The table below lists the density and volume per atom of 17 elemental crystals, calculated with BLYP+D4 in the unnamed code.

| crystal | density (g/cm³) | volume per atom (Å³) |
|---|---|---|
| Co (P-3m1) | 9.1 | 10.7 |
| Co (P6_3/mmc) | 9.1 | 10.8 |
| V (bcc) | 6.4 | 13.2 |
| Ir (fcc) | 22.2 | 14.4 |
| Zn (fcc) | 7.2 | 15.1 |
| Zn (bcc) | 7.0 | 15.4 |
| W (fcc) | 18.7 | 16.3 |
| Ag (bcc) | 10.2 | 17.5 |
| Nb (fcc) | 8.2 | 18.8 |
| Ge (I4_1/amd) | 6.2 | 19.4 |
| Zr (hcp) | 6.4 | 23.5 |
| Ge (P6_3/mmc) | 5.1 | 23.6 |
| Ge (diamond) | 5.1 | 23.6 |
| Sn (I4_1/amd) | 6.9 | 28.4 |
| Sb (R-3m) | 6.5 | 31.1 |
| I (I4/mmm) | 5.5 | 38.4 |
| Ca (bcc) | 1.7 | 40.0 |

- As a tendency, a larger volume per atom went with a lower density in this table.
- An exception to this was found in Nb compared with V: 18.8 Å³ against 13.2 Å³ for the volume per atom, which is larger for Nb, but 8.2 g/cm³ against 6.4 g/cm³ for the density, which is higher for Nb.
- Nb came out denser than V despite taking more volume per atom. The reason was its higher mean atomic mass, 92.91 u compared with 50.94 u.
- Ca came out with the largest volume per atom, 40.0 Å³, while Co (P-3m1) had the smallest volume per atom, 10.7 Å³.